# Elemental crystals, computed Poisson's ratio, density of states near the Fermi level and Young's modulus

Below are Poisson's ratio, density of states near the Fermi level and Young's modulus of 10 elemental crystals. The values come from LDA calculations run in SIESTA.

| crystal | structure | Poisson's ratio | DOS within 0.2 eV of the Fermi level (states/eV per atom) | Young's modulus (GPa) |
|---|---|---|---|---|
| Re | fcc | 0.28 | 0.8 | 530 |
| Tc | fcc | 0.30 | 1.1 | 412 |
| Fe | bcc | 0.30 | 0.9 | 306 |
| Al | hcp | 0.37 | 0.4 | 60 |
| Mg | R-3m | 0.27 | 0.4 | 58 |
| Bi | Pm-3m | 0.34 | 0.5 | 54 |
| Mg | fcc | 0.31 | 0.4 | 48 |
| Te | C2/m | 0.42 | 0.5 | 30 |
| In | fcc | 0.46 | 0.4 | 11 |
| In | hcp | 0.47 | 0.5 | 9 |

As a rule, the Poisson's ratio is lower in crystals whose Young's modulus is higher. Tc and Mg (R-3m) go against this tendency. Tc has the higher Young's modulus (412 GPa against 58 GPa), yet its Poisson's ratio is higher: 0.30 against 0.27. Young's modulus is highest for Re, at 530 GPa, and lowest for In (hcp), at 9 GPa.